Net spin moment per atom, mean nearest-neighbour distance and formation energy of crystals that contain nitrogen

In the table below, 9 crystals that contain nitrogen are listed together with their net spin moment per atom, mean nearest-neighbour distance and formation energy, which were calculated with r2SCAN using the unnamed plane-wave code.

```
crystal	structure	net moment per atom (μB)	mean nearest-neighbour distance (Å)	formation energy (eV/atom)
In2Co6CN	Fm-3m	0.7	2.073	0.01
Mn2FeC6N6	P-31m	0.7	1.362	-0.04
Fe2Ni2N	P4/mmm	1.4	2.023	-0.06
Na2MnN2	P-3m1	0.5	2.137	-0.20
Cr2AlN	P6_3/mmc	1.1	2.178	-0.39
MgVN2	P3m1	0.2	1.994	-0.96
ZrCrN2	P-3m1	0.6	2.176	-1.09
ZrVN2	Pmm2	0.3	2.163	-1.28
ZrTi2VN4	C2/m	0.2	2.088	-1.75
```

As a rule, the crystals with the higher formation energy are also those with the larger net spin moment per atom. An exception is found in In2Co6CN and Fe2Ni2N: In2Co6CN has the higher formation energy of the two (0.01 eV/atom against -0.06 eV/atom), yet its net spin moment per atom is smaller than that of Fe2Ni2N (0.7 μB against 1.4 μB). The 3 crystals that contain vanadium have a mean net spin moment per atom of 0.2 μB, the others one of 0.8 μB.

Some of the crystals considered here exist only on paper, and calculations of this kind give no indication of whether all of them can be made.